### Films with (100) faces: work function, surface energy and density of states near the Fermi level

For this exercise we computed the work function, surface energy and density of states near the Fermi level of 17 films with (100) faces with PBE, using GPAW, and collected the results in the following table.

```
crystal        crystal structure    film  work function (eV)  surface energy (J/m²)  DOS within 0.2 eV of the Fermi level (states/eV per atom)
GaAu(100)                   Pnma  12.4 Å               4.418                    0.7                                                        0.3
AlCu(100)                   C2/m  10.9 Å               4.073                    1.5                                                        0.3
Ag(100)                     C2/m   7.3 Å               4.226                    0.9                                                        0.3
Si3C(100)                   Fmm2   5.1 Å               4.837                    1.4                                                        0.4
Co2NiSi6(100)               Immm   7.6 Å               4.989                    1.6                                                        0.5
Pd2PbAs2(100)             P4/nmm   8.8 Å               4.579                    0.5                                                        0.5
TiSi(100)                   Pnma  13.1 Å               2.944                    2.3                                                        0.6
NiRuGe2(100)                P2_1   9.5 Å               4.394                    1.4                                                        0.6
W2MoSi6(100)                C2/m   7.9 Å               4.492                    2.4                                                        0.6
HfIrSi2(100)              Pmn2_1   4.0 Å               4.481                    1.5                                                        0.6
CaMnBi2(100)              P4/nmm   6.8 Å               3.679                    0.5                                                        0.6
TiNbB2(100)               Pmn2_1   4.6 Å               3.918                    3.3                                                        0.8
Hf3Ge2(100)               P4/mbm  10.8 Å               3.860                    2.1                                                        0.9
CoCu(100)                   C2/m  20.6 Å               4.875                    1.7                                                        1.0
ReW4(100)                   C2/m   6.5 Å               4.473                    3.6                                                        1.1
NbMo(100)                   Cmmm   4.8 Å               3.631                    3.0                                                        1.5
Ni3Pd2(100)                 C2/m  11.2 Å               4.847                    1.8                                                        1.6
```

On the whole, the density of states near the Fermi level rises along with the surface energy: where the surface energy is higher, the density of states near the Fermi level is usually higher too. You can see an exception in AlCu(100) and CaMnBi2(100): AlCu(100) has the higher surface energy of the two, 1.5 J/m² compared with 0.5 J/m², and still its density of states near the Fermi level (0.3 states/eV per atom) is lower than that of CaMnBi2(100) (0.6 states/eV per atom).